This table holds calculated maximum zone-centre phonon frequencies without LO shift for 8 crystals that contain titanium. The method is LDA, and the program is SIESTA 5.4.2. Mean atomic mass comes straight from the formula, not from the calculations.

| crystal | structure | max. phonon at Γ, no LO shift (cm⁻¹) | mean atomic mass (u) |
|---|---|---|---|
| TiAlIr2 | P4/mmm | 337.27 | 115 |
| TiFe2Sn | Heusler | 277.36 | 70 |
| Ti2Ag | I4/mmm | 302.13 | 68 |
| TiSn2S6 | C2/m | 349.73 | 53 |
| TiTaAl5Co | P4/mmm | 387.23 | 53 |
| TiMoN2 | Pmm2 | 644.74 | 43 |
| TiS2 | CdI2 type | 389.85 | 37 |
| TiV2Si6 | C222 | 435.03 | 35 |

The maximum zone-centre phonon frequency without LO shift ranges from 277.36 cm⁻¹ for TiFe2Sn up to 644.74 cm⁻¹ for TiMoN2. Crystals with a higher mean atomic mass mostly have a lower maximum zone-centre phonon frequency without LO shift. TiAlIr2 and TiFe2Sn go against this. TiAlIr2 has the higher mean atomic mass, 115 u to 70 u, while its maximum zone-centre phonon frequency without LO shift of 337.27 cm⁻¹ is higher than the 277.36 cm⁻¹ of TiFe2Sn.